**Films with (001) faces: calculated surface energy and work function**

In the table below are the surface energy and work function of 19 films with (001) faces. These values were not taken from elsewhere but calculated by us with PBEsol in VASP.

```
crystal	crystal structure	film	surface energy (J/m²)	work function (eV)
Rh3Te4(001)	C2/m	17.8 Å	1.17	4.8
W3Mo2(001)	C2/m	10.0 Å	3.65	3.9
ZrSi(001)	Cmcm	13.1 Å	2.02	3.6
AlCo(001)	P2_13	6.8 Å	2.42	4.6
NbAl12(001)	Im-3	7.6 Å	1.17	4.2
TiW(001)	P2_1/m	20.5 Å	2.52	3.5
Ti3CN2(001)	Immm	13.5 Å	2.91	3.0
HfTa2C3(001)	I4/mmm	6.7 Å	1.87	3.6
TiNiSi(001)	Pnma	7.0 Å	2.87	4.0
ScSe(001)	rock salt	5.4 Å	0.37	3.4
AgO(001)	I4_1/a	9.2 Å	0.78	5.0
Au(001)	fcc	6.2 Å	1.20	5.3
Nb2W5(001)	C2/m	10.5 Å	3.70	4.0
Ti2Si3Ge(001)	P2/c	4.3 Å	1.92	4.0
GaPd2(001)	Pnma	7.8 Å	1.68	4.6
CoP(001)	Pnma	10.9 Å	1.79	5.1
TaGaAs(001)	C2	18.0 Å	1.75	4.2
Sr2CuO3(001)	Immm	18.8 Å	0.65	2.2
In(001)	Cmce	7.6 Å	0.31	4.0
```

Among these crystals, Au(001) has the largest work function, at 5.3 eV, while Sr2CuO3(001) has the smallest, at 2.2 eV. As far as this table shows, the work function and the surface energy vary independently of each other.